# Results for films with (010) faces: electron affinity, ionisation energy and minimum direct gap

Below are the electron affinity, ionisation energy and minimum direct gap of 7 films with (010) faces, all calculated with BLYP using VASP 6.6.1. The crystal structures used here had been relaxed beforehand with PBEsol.

| crystal | crystal structure | film | electron affinity (eV) | ionisation energy (eV) | minimum direct gap (eV) |
|---|---|---|---|---|---|
| HfSiO4(010) | Cmmm | 13.0 Å | 5.5 | 7.051 | 1.552 |
| ZrHfO4(010) | Pc | 5.0 Å | 3.6 | 7.077 | 3.542 |
| ZrO2(010) | Pnma | 8.0 Å | 2.5 | 7.113 | 4.581 |
| SiGeP2(010) | Cm | 6.9 Å | 4.3 | 4.723 | 0.574 |
| La2MgTiO6(010) | P2_1/c | 11.1 Å | 2.7 | 5.599 | 3.016 |
| Ta2O5(010) | Cmmm | 19.5 Å | 4.5 | 5.430 | 1.972 |
| Al2GaN3(010) | Imm2 | 18.7 Å | 3.0 | 5.408 | 2.667 |

Where the ionisation energy is higher, the minimum direct gap is mostly larger too. The tendency does not hold for HfSiO4(010) and Al2GaN3(010). With 7.051 eV against 5.408 eV, HfSiO4(010) has the higher ionisation energy, but its minimum direct gap, 1.552 eV, is smaller than that of Al2GaN3(010), 2.667 eV.